## Calculated Fermi velocity, density and mean nearest-neighbour distance of crystals of space group P-4m2

Calculated with PBEsol in VASP 6.6.1, the Fermi velocity, density and mean nearest-neighbour distance of 12 crystals of space group P-4m2 are collected in the table below.

| crystal | mean Fermi velocity (×10⁵ m/s) | density (g/cm³) | mean nearest-neighbour distance (Å) |
|---|---|---|---|
| MgFeTe2 | 0.7 | 4.622 | 2.6530 |
| CdPbBi2 | 6.2 | 10.501 | 3.2215 |
| MgCoTe2 | 3.1 | 5.127 | 2.5433 |
| Co2BrN | 1.5 | 6.457 | 1.9592 |
| NbGe2Sn | 3.5 | 5.508 | 2.5582 |
| MgNiTe2 | 4.1 | 5.119 | 2.5465 |
| HfGe2Pb | 3.8 | 7.393 | 2.6548 |
| BSbN2 | 4.1 | 6.459 | 1.7839 |
| CuAsS2 | 6.1 | 4.469 | 2.3450 |
| Ni2BiBr | 1.6 | 8.051 | 2.4343 |
| AlRuN2 | 2.5 | 6.005 | 1.8908 |
| TaSiC2 | 4.2 | 7.900 | 1.9631 |

Among these crystals, CdPbBi2 has the highest Fermi velocity, at 6.2 ×10⁵ m/s, while MgFeTe2 has the lowest, at 0.7 ×10⁵ m/s. Between the density and the Fermi velocity, no clear relation can be seen in these results. Although the density of Co2BrN (6.457 g/cm³) is close to that of BSbN2 (6.459 g/cm³), the Fermi velocities are clearly apart, 1.5 ×10⁵ m/s and 4.1 ×10⁵ m/s.